For 12 crystals of space group P6_3/m we list here the elastic constant C11 and elastic constant C13, which were obtained from calculations with PET-MAD-S 1.6, carried out in UPET.

| crystal | C11 (GPa) | C13 (GPa) |
|---|---|---|
| Ge3Sb4 | 38.0 | 23.78 |
| Sn3As4 | 51.8 | 24.28 |
| BaMo3Te3 | 59.7 | 26.82 |
| Sn3P4 | 73.1 | 29.90 |
| Ti3S4 | 124.1 | 40.91 |
| Nb3Te4 | 71.0 | 42.95 |
| Nb3Se4 | 112.0 | 46.45 |
| Ti4Al3 | 177.7 | 53.90 |
| Si3As3N | 126.5 | 54.45 |
| Nb3S4 | 135.9 | 64.75 |
| Sc3Ru2 | 126.9 | 78.49 |
| Si3N4 | 402.4 | 109.40 |

The elastic constants C11 range from 38.0 GPa for Ge3Sb4 up to 402.4 GPa for Si3N4. Comparing the elastic constant C13 with the elastic constant C11, one finds that the two mostly rise together, a higher elastic constant C13 going with a higher elastic constant C11 in most of the table. Compare Sc3Ru2 and Ti4Al3. Although the elastic constant C13 of Sc3Ru2 is higher (78.49 GPa against 53.90 GPa), its elastic constant C11 (126.9 GPa) is lower than the 177.7 GPa of Ti4Al3.